What follows are calculated band gap and lattice parameter a for 8 crystals of space group Fd-3m that contain nitrogen. I did the calculations in VASP 6.6.1 at the r2SCAN level.

```
crystal  band gap (eV)    a (Å)
Ge3N4             2.64   8.2509
WN2               0.86   8.5199
Nb2CN             0.00   8.9123
ZrNbN2            0.00   8.9925
Hf3N4             1.31   9.0165
Sn3N4             0.93   9.0462
Zr3N4             0.97   9.1421
La2AsN            0.00  11.4756
```

I looked for a trend between band gap and lattice parameter a, but the values look scattered. La2AsN comes out on top in lattice parameter a at 11.4756 Å, while Ge3N4 sits at the bottom with 8.2509 Å.